## Calculated volume per atom, Young's modulus, density and maximum zone-centre phonon frequency without LO shift of crystals that contain tantalum

Listed are 13 crystals that contain tantalum with their volume per atom, Young's modulus, density and maximum zone-centre phonon frequency without LO shift, as calculated with SevenNet-0 in SevenNet.

| crystal | structure | volume per atom (Å³) | Young's modulus (GPa) | density (g/cm³) | max. phonon at Γ, no LO shift (cm⁻¹) |
|---|---|---|---|---|---|
| LaTaSiGeO8 | I-4m2 | 12.60 | 86.4 | 6.0 | 842 |
| Ti4TaCN4 | Imm2 | 9.94 | 356.1 | 7.4 | 591 |
| TaC | rock salt | 11.27 | 339.3 | 14.2 | 353 |
| TiTaMo | I4mm | 16.75 | 90.0 | 10.7 | 200 |
| TaNbW2Mo2 | Amm2 | 16.74 | 89.8 | 13.8 | 198 |
| TaRuO4 | Pmn2_1 | 11.54 | 160.7 | 8.3 | 700 |
| K2TaNbS6 | Fm-3m | 22.78 | 86.0 | 4.0 | 419 |
| Ta8Nb2B5 | C2/m | 14.97 | 90.5 | 12.5 | 558 |
| Ta5MoC6 | C2/m | 11.14 | 292.9 | 13.3 | 600 |
| ScTaO4 | Pc | 11.20 | 195.0 | 7.2 | 771 |
| TaW6 | Fmmm | 16.50 | 92.3 | 18.5 | 159 |
| TaInO2 | P-6m2 | 15.12 | 62.3 | 9.0 | 608 |
| ScTa2FeO8 | Imm2 | 11.84 | 217.4 | 6.9 | 793 |

The Young's modulus ranges from 62.3 GPa for TaInO2 to 356.1 GPa for Ti4TaCN4. Crystals with a higher Young's modulus generally have a smaller volume per atom. TiTaMo departs from this: its Young's modulus is higher than that of TaInO2 (90.0 GPa against 62.3 GPa), yet its volume per atom is larger (16.75 Å³ against 15.12 Å³). The tendency likewise fails for TaW6 and LaTaSiGeO8, since TaW6 combines the higher Young's modulus, 92.3 GPa against 86.4 GPa, with a larger volume per atom, 16.50 Å³ against 12.60 Å³. Averaged over the 3 crystals that contain carbon, the Young's modulus is 329.4 GPa, compared with 117.0 GPa for the rest.